# Distance to the site's neighbours, change in volume per atom and substitution energy of point defects in crystals that contain titanium

The table summarizes the distance to the site's neighbours, change in volume per atom and substitution energy computed for 8 point defects in crystals that contain titanium, using the MACE-MPA-0+D3(BJ) method as implemented in MACE.

| crystal | crystal structure | defect | mean distance to neighbours (Å) | change in volume (%) | substitution energy (eV) |
|---|---|---|---|---|---|
| HfTi3O8 | C222 | N-doped, cell of 36 atoms | 1.960 | 0.0 | 4.07 |
| ZrHfTi2O8 | Cmm2 | N-doped, cell of 24 atoms | 2.032 | 1.5 | 4.57 |
| MgTiO3 | C2/m | P-doped, cell of 30 atoms | 2.161 | 2.3 | 6.78 |
| ZrTi3O8 | Cm | Cl-doped, cell of 36 atoms | 2.515 | 2.8 | 2.56 |
| PbTiO3 | P4mm | Sb-doped, cell of 40 atoms | 2.538 | 0.0 | 0.69 |
| ZrHf2TiO8 | Pm | Cl-doped, cell of 24 atoms | 2.682 | -2.2 | 2.76 |
| ZrTiSe2S2 | P3m1 | Br-doped, cell of 24 atoms | 2.697 | 1.7 | -0.27 |
| Sr3Ti2O7 | I4/mmm | Ca-doped, cell of 24 atoms | 2.741 | -0.9 | 0.35 |

Among the crystals listed, P-doped MgTiO3 exhibits the highest substitution energy, at 6.78 eV, while Br-doped ZrTiSe2S2 exhibits the lowest, at -0.27 eV. A broad inverse correlation between distance to the site's neighbours and substitution energy is observed, with a larger distance to the site's neighbours mostly going together with a lower substitution energy.

An exception is provided by P-doped MgTiO3 and N-doped HfTi3O8: P-doped MgTiO3 has the larger distance to the site's neighbours (2.161 Å against 1.960 Å), yet its substitution energy is higher (6.78 eV against 4.07 eV). Although the distances to the site's neighbours of Cl-doped ZrHf2TiO8 and Br-doped ZrTiSe2S2 are almost equal, at 2.682 Å and 2.697 Å, their substitution energies differ markedly, at 2.76 eV and -0.27 eV.